Below you'll find maximum zone-centre phonon frequency without LO shift and density for 18 crystals that contain tin. These are calculated values (rigid-ion Morse, run in LAMMPS). Bear in mind that some of these crystals exist only on paper, and calculations like these don't show which ones can be made.

| crystal | structure | max. phonon at Γ, no LO shift (cm⁻¹) | density (g/cm³) |
|---|---|---|---|
| Sr7CaSn8O24 | Pm-3m | 889.5 | 6.2 |
| SiGeSn2O8 | P2/m | 927.8 | 6.2 |
| SiGeSn2O8 | I-4 | 884.4 | 6.1 |
| Mg2TiSnO6 | P4/mmm | 867.2 | 4.3 |
| SnSiO4 | I-4m2 | 874.0 | 5.3 |
| Si3SnO8 | Cmmm | 995.8 | 5.0 |
| ZrSi2SnO8 | P3m1 | 1165.0 | 2.4 |
| Zr2SiSnO8 | I-4m2 | 1025.7 | 5.2 |
| Si2SnO6 | C222 | 1062.6 | 3.0 |
| Si3SnO8 | P3 | 1082.2 | 2.5 |
| MgZnSn4O10 | Amm2 | 833.8 | 5.8 |
| SnO2 | fluorite | 660.2 | 7.7 |
| SnSiO4 | Pmma | 1031.1 | 2.6 |
| Sr3Zr2SnO9 | P4/mmm | 900.5 | 5.6 |
| SrCaTiSnO6 | Pmmm | 824.0 | 5.2 |
| Si2GeSnO8 | Cmm2 | 985.0 | 5.5 |
| CoSnO3 | R-3 | 744.4 | 6.5 |
| Ca2ZrSnO6 | Fm-3m | 990.3 | 4.8 |

Broadly, the crystals with a higher density are the ones with a lower maximum zone-centre phonon frequency without LO shift, though there are exceptions. SiGeSn2O8 (P2/m) and SrCaTiSnO6 go against it. The density of SiGeSn2O8 (P2/m) is higher than that of SrCaTiSnO6 (6.2 g/cm³ and 5.2 g/cm³), but the maximum zone-centre phonon frequency without LO shift of SiGeSn2O8 (P2/m) is higher: 927.8 cm⁻¹ compared with 824.0 cm⁻¹. Taking the 10 crystals that contain silicon as one group, their mean density is 4.4 g/cm³, while the other crystals average 5.8 g/cm³.